## Computed values of outward shift of the neighbours and gap between filled and empty levels for point defects in crystals that contain tungsten

This table presents the outward shift of the neighbours and gap between filled and empty levels of 12 point defects in crystals that contain tungsten. The values were computed with r2SCAN+rVV10 using VASP.

```
crystal,crystal structure,defect,mean outward shift of neighbours (Å),gap between filled and empty levels (eV)
W2Mo2Te5Se3,P3m1,"Te vacancy (site 1 of 5), cell of 35 atoms",-0.01,0.139
W2Te2SeS,P3m1,"Se-on-S antisite, cell of 24 atoms",0.03,0.441
WMo3Te6Se2,Pm,"W-on-Mo antisite (site 2 of 3), cell of 24 atoms",0.00,0.868
WMo3Te8,Imm2,"Te vacancy (site 3 of 4), cell of 23 atoms",-0.07,0.201
W4TeSe7,P3m1,"Se vacancy (site 6 of 7), cell of 35 atoms",-0.08,0.522
WMo3Se8,Pmm2,"Se-on-Mo antisite (site 1 of 3), cell of 24 atoms",0.12,0.000
W3MoTe4Se4,Pm,"Te vacancy (site 1 of 4), cell of 23 atoms",-0.06,0.000
WTe2,P6_3/mmc,"W-on-Te antisite, cell of 24 atoms",-0.26,0.000
WMo3Te5S3,Cm,"Mo vacancy (site 3 of 3), cell of 23 atoms",-0.14,0.245
WMoTeSe3,P3m1,"W-on-Se antisite (site 3 of 3), cell of 24 atoms",-0.14,0.000
WSeS,P-6m2,"S vacancy, cell of 23 atoms",-0.04,0.332
WMoTe2Se2,P3m1,"Te vacancy (next to 3 Mo), cell of 23 atoms",-0.05,0.000
```

In these data the gap between filled and empty levels shows no consistent dependence on the outward shift of the neighbours. A mean outward shift of the neighbours of −0.03 Å is found for the 9 entries that contain selenium, against −0.16 Å for the rest of the table.